**Formation energy, density and mean nearest-neighbour distance of crystals that contain gold**

The workflow computed formation energy, density and mean nearest-neighbour distance for 9 crystals that contain gold. It used revPBE as the method and SIESTA as the program. The results are collected in the following table. The mean atomic mass is not a calculated result. It follows directly from the chemical formula.

```json
[
  {"crystal": "InAu2", "structure": "P6_3/mmc", "formation energy (eV/atom)": -0.11, "density (g/cm³)": 13.8, "mean atomic mass (u)": 169.59, "mean nearest-neighbour distance (Å)": 2.8691},
  {"crystal": "In3CuAu2Sn6", "structure": "P-3m1", "formation energy (eV/atom)": 0.02, "density (g/cm³)": 7.7, "mean atomic mass (u)": 126.18, "mean nearest-neighbour distance (Å)": 2.8927},
  {"crystal": "Zr2InNiAu", "structure": "Cmmm", "formation energy (eV/atom)": -0.50, "density (g/cm³)": 9.4, "mean atomic mass (u)": 110.59, "mean nearest-neighbour distance (Å)": 2.7228},
  {"crystal": "Na2YAuI6", "structure": "Fm-3m", "formation energy (eV/atom)": -1.10, "density (g/cm³)": 4.2, "mean atomic mass (u)": 109.33, "mean nearest-neighbour distance (Å)": 3.2516},
  {"crystal": "Al3In3Co2Au2", "structure": "Pm", "formation energy (eV/atom)": -0.13, "density (g/cm³)": 8.3, "mean atomic mass (u)": 93.72, "mean nearest-neighbour distance (Å)": 2.5739},
  {"crystal": "CsAuF2", "structure": "R-3m", "formation energy (eV/atom)": -1.52, "density (g/cm³)": 7.2, "mean atomic mass (u)": 91.97, "mean nearest-neighbour distance (Å)": 2.7101},
  {"crystal": "Na2YAuBr6", "structure": "Fm-3m", "formation energy (eV/atom)": -1.40, "density (g/cm³)": 3.8, "mean atomic mass (u)": 81.13, "mean nearest-neighbour distance (Å)": 3.0218},
  {"crystal": "Na2Au", "structure": "I4/mcm", "formation energy (eV/atom)": -0.27, "density (g/cm³)": 5.0, "mean atomic mass (u)": 80.98, "mean nearest-neighbour distance (Å)": 3.0467},
  {"crystal": "Na2YAuCl6", "structure": "Fm-3m", "formation energy (eV/atom)": -1.64, "density (g/cm³)": 3.0, "mean atomic mass (u)": 54.46, "mean nearest-neighbour distance (Å)": 2.8612}
]
```

Crystals with a higher density mostly have a higher mean atomic mass as well. Compare CsAuF2 with Na2YAuI6. The density is 7.2 g/cm³ for CsAuF2 and 4.2 g/cm³ for Na2YAuI6, so it is higher for CsAuF2. The mean atomic mass is 91.97 u for CsAuF2 and 109.33 u for Na2YAuI6, which is lower for CsAuF2. Although the atoms of Na2YAuI6 are heavier than those of CsAuF2, Na2YAuI6 has the lower density. This follows from the larger room its atoms occupy, with a volume per atom of 43.480 Å³ against 21.346 Å³. Averaged over the 4 crystals that contain sodium, the density is 4.0 g/cm³. Averaged over the others, it is 9.3 g/cm³.